The table lists the Debye temperature, band gap and elastic constant C12 of 8 crystals with the antifluorite structure, calculated with PBEsol in Quantum ESPRESSO.

| crystal | elastic Debye temperature (K) | band gap (eV) | C12 (GPa) |
|---|---|---|---|
| Li2S | 593.0 | 3.2 | 20 |
| Li2Se | 384.3 | 2.8 | 19 |
| Li2Te | 271.0 | 2.3 | 17 |
| Ca2Sn | 263.4 | 0.6 | 16 |
| In2Pt | 203.2 | 0.0 | 90 |
| Ir2Sb | 267.9 | 0.0 | 170 |
| Ti2Ni | 190.6 | 0.0 | 111 |
| Be2Ge | 514.1 | 0.0 | 76 |

Moving down the group, the band gap drops without interruption (Li2S 3.2 eV, Li2Se 2.8 eV, Li2Te 2.3 eV). In most cases the elastic constant C12 is lower where the band gap is larger. For Li2S and Ca2Sn the trend does not hold: Li2S has the larger band gap (3.2 eV, 0.6 eV for Ca2Sn), and its elastic constant C12 of 20 GPa is higher than the 16 GPa of Ca2Sn.